For 9 films with (11-20) faces that contain antimony, the ionisation energy and band gap were calculated with HSE06@PBE, using GPAW 26.7.0. The results are collected in the following table. All structures used here had first been relaxed with PBE.

| crystal | crystal structure | film | ionisation energy (eV) | band gap (eV) |
|---|---|---|---|---|
| Na3Li3Sb2(11-20) | P3m1 | 12.7 Å | 4.0 | 1.4 |
| BiSb(11-20) | R3m | 9.0 Å | 4.5 | 0.3 |
| InAlSb2(11-20) | R3m | 6.8 Å | 5.0 | 0.6 |
| AgSbTeSe(11-20) | P3m1 | 6.4 Å | 5.1 | 0.7 |
| Al2InSb3(11-20) | P3m1 | 4.5 Å | 5.3 | 1.9 |
| Al3B3SbN5(11-20) | – | 9 Å, Sb at the surface | 5.4 | 1.9 |
| Al2SbP(11-20) | R3m | 4.1 Å | 5.9 | 2.5 |
| PbSb2O6(11-20) | P-31m | 8.1 Å | 8.2 | 3.5 |
| Li2NbSbO6(11-20) | R-3 | 10.4 Å | 8.5 | 3.9 |

In most cases, a crystal with a larger band gap than another also had a higher ionisation energy. An exception was found in Na3Li3Sb2(11-20) and InAlSb2(11-20). Although the band gap was larger for Na3Li3Sb2(11-20) (1.4 eV) than for InAlSb2(11-20) (0.6 eV), the ionisation energy of Na3Li3Sb2(11-20) was lower: 4.0 eV against 5.0 eV. The ionisation energy ranged from 4.0 eV for Na3Li3Sb2(11-20) to 8.5 eV for Li2NbSbO6(11-20).